The table lists density, Young's modulus and volume per atom for 11 crystals that contain germanium, calculated with PET-MAD-S 1.6 in UPET. The mean atomic mass in the table comes from the formula of each crystal rather than from the calculations.

```
crystal               mean atomic mass (u)  density (g/cm³)  Young's modulus (GPa)  volume per atom (Å³)
GeSnTeS (Cm)                          87.8              5.3                     37                 27.72
Y3GeF5 (P-62m)                        48.3              4.5                     62                 17.63
SiGeSn2 (P-4m2)                       84.5              5.0                     64                 28.17
Si2Ge (Imma)                          42.9              3.4                    126                 20.97
SrPd2GeAs (I4mm)                      89.6              7.5                     87                 19.85
GePb5C4 (R3m)                        115.7              9.0                     79                 21.24
Zr4CdGeC2 (P-6m2)                     71.7              6.8                    155                 17.46
RuGe2 (I4/mcm)                        82.1              8.8                    163                 15.45
BeGeTeC (I2_12_12_1)                  55.3              5.5                    137                 16.76
Si7GeSn3C3 (Cm)                       47.2              4.3                    127                 18.09
Si2Ge3SnN8 (P1)                       36.1              5.3                    272                 11.26
```

Crystals with a higher Young's modulus tend to have a smaller volume per atom, though not in every case. A departure from this pattern is seen for Si2Ge and Y3GeF5. Their Young's moduli are 126 GPa and 62 GPa, so Si2Ge has the higher Young's modulus, but the volumes per atom are 20.97 Å³ and 17.63 Å³, so the volume per atom of Si2Ge is larger. The Young's modulus ranges from 37 GPa for GeSnTeS to 272 GPa for Si2Ge3SnN8.